Minimum direct gaps of crystals of space group P-3m1

The table lists minimum direct gaps for 6 crystals of space group P-3m1, calculated with PBEsol+D3(BJ) in GPAW. All structures used here come from a prior relaxation with PBEsol. The mean atomic mass needs no calculation, since the formula already fixes it.

```
crystal    minimum direct gap (eV)  mean atomic mass (u)
CaZn2P2                      1.023                 46.56
CaMg2As2                     1.591                 47.71
Cs3As2Cl9                    2.394                 61.97
MgBe2N2                      5.052                 14.07
Cs3P2Cl9                     1.998                 55.69
SrZn2P2                      0.895                 56.07
```

The largest minimum direct gap in the table belongs to MgBe2N2, at 5.052 eV. At the other end is SrZn2P2, with 0.895 eV. Knowing the mean atomic mass of a crystal in this table tells little about its minimum direct gap.